### Crystals of space group Amm2 that contain gallium: lattice parameter b, mean nearest-neighbour distance and density

This table contains 8 crystals of space group Amm2 that contain gallium with their lattice parameter b, mean nearest-neighbour distance and density, calculated with LDA in VASP. The column for mean atomic mass is computed from the formula alone.

| crystal | mean atomic mass (u) | b (Å) | mean nearest-neighbour distance (Å) | density (g/cm³) |
|---|---|---|---|---|
| BaMg14Ga | 34.21 | 6.30 | 3.0218 | 2.449 |
| GaB3P2N2 | 24.01 | 6.07 | 1.7579 | 3.938 |
| Ga3InAs2P2 | 66.97 | 7.93 | 2.3948 | 5.026 |
| AlGa2InAs4 | 72.62 | 8.09 | 2.4547 | 5.133 |
| Ga3InSb2As2 | 89.67 | 8.43 | 2.5293 | 5.665 |
| Ga4Sb3N | 82.27 | 8.14 | 2.2823 | 5.956 |
| Ga3InAs2N2 | 62.73 | 7.07 | 2.1323 | 6.093 |
| NbGaPb2O6 | 67.30 | 5.59 | 2.0316 | 9.056 |

- The largest lattice parameter b in the table is that of Ga3InSb2As2 (8.43 Å), the smallest that of NbGaPb2O6 (5.59 Å).
- Crystals with a larger lattice parameter b tend to have a higher mean atomic mass.
- BaMg14Ga departs from the tendency relative to NbGaPb2O6: lattice parameter b 6.30 Å against 5.59 Å, mean atomic mass 34.21 u against 67.30 u. Its mean atomic mass is thus lower although its lattice parameter b is larger.
- For the 4 entries that contain indium, the mean lattice parameter b is 7.88 Å. It is 6.53 Å for all other entries.